The following 11 crystals of space group Aem2 are listed with their formation energy, density and mean nearest-neighbour distance, as calculated in VASP 6.6.1 with r2SCAN.

\begin{tabular}{lrrr}
\hline
crystal & formation energy (eV/atom) & density (g/cm³) & mean nearest-neighbour distance (Å) \\
\hline
CdPbAs2 & -0.052 & 6.468 & 2.66 \\
CdGeAs2 & -0.118 & 5.448 & 2.47 \\
CdAg2SiTe4 & -0.147 & 5.648 & 2.65 \\
CdSiAs2 & -0.155 & 4.974 & 2.40 \\
ZnCu2SiTe4 & -0.172 & 5.659 & 2.54 \\
CdSnAs2 & -0.177 & 5.538 & 2.61 \\
ZnBeGeSnP4 & -0.239 & 4.042 & 2.30 \\
In2HgTe4 & -0.397 & 6.139 & 2.81 \\
MgIn2SnAs4 & -0.397 & 4.978 & 2.61 \\
ZnCu2GeS4 & -0.568 & 4.401 & 2.26 \\
In2CdS4 & -0.759 & 4.262 & 2.47 \\
\hline
\end{tabular}

The largest mean nearest-neighbour distance belongs to In2HgTe4, at 2.81 Å. The smallest belongs to ZnCu2GeS4, at 2.26 Å. Crystals with a higher density mostly have a larger mean nearest-neighbour distance as well. One exception: CdSiAs2, with density 4.974 g/cm³, has a mean nearest-neighbour distance of 2.40 Å, while In2CdS4, with density 4.262 g/cm³, has 2.47 Å. So CdSiAs2 has the higher density but its mean nearest-neighbour distance is smaller.